# Substitution energy and change in volume per atom of tin-doped crystals

Listed here are 12 tin-doped crystals together with their substitution energy and change in volume per atom. The values were computed with PBE in the unnamed code.

| crystal | crystal structure | defect | substitution energy (eV) | change in volume (%) |
|---|---|---|---|---|
| In3Ni2 | P-3m1 | Sn-doped, cell of 30 atoms | -0.1 | -0.018 |
| GaAs | NiAs type | Sn-doped, cell of 36 atoms | 0.1 | 1.483 |
| MnIn2FeO6 | P-6m2 | Sn-doped, cell of 30 atoms | 0.3 | 0.218 |
| Sc3InN4 | C2/m | Sn-doped, cell of 48 atoms | 0.4 | -0.276 |
| SrAuAs | Cmcm | Sn-doped, +3% biaxial strain in the (10-10) plane, cell of 24 atoms | 0.7 | 0.320 |
| InAs | zinc blende | Sn-doped, cell of 32 atoms | 0.8 | 0.942 |
| MgAlAu2 | P6_3/mmc | Sn-doped, cell of 32 atoms | 0.9 | 1.664 |
| La4BiSb | I4mm | Sn-doped, cell of 30 atoms | 0.9 | 0.417 |
| AlGaIn2O6 | P-6m2 | Sn-doped, cell of 30 atoms | 1.0 | 1.265 |
| Al3In2CuO8 | Cm | Sn-doped, cell of 28 atoms | 1.1 | 1.608 |
| Hf4CN2 | I-4m2 | Sn-doped, cell of 35 atoms | 3.7 | 1.080 |
| TiNb3N4 | P-6m2 | Sn-doped, cell of 32 atoms | 5.7 | 2.332 |

As a tendency, the crystals whose substitution energy is higher also show a larger change in volume per atom. Compared with Sn-doped GaAs, Sn-doped La4BiSb has a higher substitution energy, 0.9 eV against 0.1 eV. Its change in volume per atom, however, is smaller: 0.417 % against 1.483 %. Likewise, Sn-doped Hf4CN2 has the higher substitution energy when compared with Sn-doped MgAlAu2, with 3.7 eV against 0.9 eV. Its change in volume per atom is nevertheless smaller: 1.080 % for Sn-doped Hf4CN2 and 1.664 % for Sn-doped MgAlAu2.

All defects are taken as neutral. Their energies are given for exchange of atoms with the pure elements.